Calculations with PW91, run in VASP, supplied the band gap, electron affinity and ionisation energy of the 9 films that contain germanium collected in the table below. The geometry of each crystal came from an earlier relaxation with PBE, a method other than the one used for the values here.

```
crystal	crystal structure	film	band gap (eV)	electron affinity (eV)	ionisation energy (eV)
Mg2Ge(111)	antifluorite	11.1 Å	0.553	2.79	3.35
SiGe5(100)	Imm2	8.1 Å, H-capped	1.019	3.58	4.60
SiGe3(10-10)	P6_3mc	7.0 Å, H-capped	1.022	3.62	4.65
GeSn(110)	zinc blende	11.0 Å, H-capped	0.296	4.24	4.54
SnGeSiC(11-20)	P3m1	7.5 Å	0.159	4.43	4.59
Si3GeC2(100)	C2	10.2 Å	0.213	4.64	4.86
GeSe2(010)	Fdd2	22.1 Å	1.052	4.73	5.78
SiGeO4(100)	Cmmm	12.3 Å	2.573	5.53	8.10
GeO2(001)	P4_12_12	9.1 Å	1.895	6.25	8.14
```

In most cases, the crystals with the higher ionisation energy are also the ones with the larger band gap. The comparison between SnGeSiC(11-20) and Mg2Ge(111) breaks the pattern. The ionisation energy is 4.59 eV for SnGeSiC(11-20) and 3.35 eV for Mg2Ge(111), but the band gap of SnGeSiC(11-20), 0.159 eV, is smaller than the 0.553 eV found for Mg2Ge(111). Of all the crystals listed, SiGeO4(100) has the largest band gap, namely 2.573 eV, and SnGeSiC(11-20) the smallest, namely 0.159 eV.